**Calculated Drude plasma energy and formation energy for crystals that contain molybdenum**

So what's in the table: 9 crystals that contain molybdenum, with Drude plasma energy and formation energy for each, worked out using PBEsol in VASP.

```
crystal	Drude plasma energy (eV)	formation energy (eV/atom)
Ti2MoN3 (I4/mmm)	7.393	-1.41
VMoN2 (Imm2)	4.986	-1.01
Ti3Rh2Mo (P4/mmm)	3.755	-0.61
Ti2Ru3Mo (P4/mmm)	4.913	-0.42
W2MoN3 (P-6m2)	7.154	-0.39
WMoC2 (Pmm2)	3.759	-0.23
TiMo5 (P4/mmm)	6.662	-0.10
NbWMo2 (C2/m)	7.468	-0.07
CoNiMo2 (Pmmm)	5.865	-0.01
```

The range of formation energy runs from -1.41 eV/atom for Ti2MoN3 up to -0.01 eV/atom for CoNiMo2. There's no obvious trend connecting formation energy with Drude plasma energy in these data.